## Fermi velocity and density of states near the Fermi level computed for crystals of two elements

For 14 crystals of two elements, Fermi velocity and density of states near the Fermi level were computed at the PW91 level with GPAW 26.7.0, as listed below. The crystal structures had been relaxed with PBEsol before these calculations. Mean atomic mass needs no calculation. The formula fixes it.

| crystal | structure | mean Fermi velocity (×10⁵ m/s) | DOS within 0.2 eV of the Fermi level (states/eV per atom) | mean atomic mass (u) |
|---|---|---|---|---|
| TiTa3 | R-3m | 4.0 | 1.570 | 148 |
| MnFe3 | P4/mmm | 2.5 | 0.996 | 56 |
| Fe3Pt | P4/mmm | 2.5 | 0.995 | 91 |
| FePd3 | C2/m | 3.3 | 0.914 | 94 |
| MoAs | I4_1md | 3.4 | 0.711 | 85 |
| LaTe | rock salt | 6.4 | 0.694 | 133 |
| WAs | I4_1md | 4.1 | 0.627 | 129 |
| FePt | P4/mmm | 5.3 | 0.622 | 125 |
| BaSi2 | P6/mmm | 5.7 | 0.582 | 64 |
| InSb | CsCl type | 11.3 | 0.579 | 118 |
| NiAs | NiAs type | 5.4 | 0.557 | 67 |
| CaGa | Cmcm | 5.3 | 0.466 | 55 |
| TaSi2 | I4/mmm | 7.6 | 0.277 | 79 |
| AlAg | WC type | 9.9 | 0.242 | 67 |

For the remaining entries the mean Fermi velocity is 6.3 ×10⁵ m/s, against 3.4 ×10⁵ m/s for the 4 that contain iron. Crystals with a higher Fermi velocity mostly have a lower density of states near the Fermi level. Counterexample: LaTe, Fermi velocity 6.4 ×10⁵ m/s, density of states near the Fermi level 0.694 states/eV per atom, against CaGa, Fermi velocity 5.3 ×10⁵ m/s, density of states near the Fermi level 0.466 states/eV per atom. The Fermi velocity is higher for LaTe, the density of states near the Fermi level higher. Likewise, TiTa3 has a higher Fermi velocity than Fe3Pt, with 4.0 ×10⁵ m/s against 2.5 ×10⁵ m/s, but a higher density of states near the Fermi level, with 1.570 states/eV per atom against 0.995 states/eV per atom.